**Results for crystals that contain selenium: band gaps**

Entries: 10 crystals that contain selenium. Columns: band gaps, as calculated with r2SCAN+rVV10 in VASP. Before these runs, all structures were relaxed using r2SCAN. Unlike the other columns, the mean atomic mass needs no calculation: the formula fixes it.

| crystal | mean atomic mass (u) | band gap (eV) |
|---|---|---|
| GaInCdSe4 (P222) | 87.5 | 1.289 |
| InTlSe2 (I4/mcm) | 119.3 | 1.007 |
| ZrHf2SnSe8 (I-42m) | 99.9 | 0.750 |
| Pb5SeS4 (C2/m) | 124.3 | 0.655 |
| Pb4SeS3 (C2/m) | 125.5 | 0.652 |
| Hg4PbTe4Se (R3m) | 159.9 | 0.000 |
| Cd8TeSe7 (C2/m) | 98.7 | 0.000 |
| Ge4TeSe3 (Cmmm) | 81.9 | 0.000 |
| ZrHfTi2Se8 (C222) | 83.1 | 0.000 |
| Hf2Te3Se (Pm) | 136.5 | 0.000 |

Across these entries the mean atomic mass and the band gap vary without a clear pattern between them. The mean band gap is 0.000 eV among the 4 crystals that contain tellurium and 0.726 eV among the rest. With almost equal mean atomic mass, 99.9 u for ZrHf2SnSe8 and 98.7 u for Cd8TeSe7, the two still differ clearly in band gap, at 0.750 eV and 0.000 eV.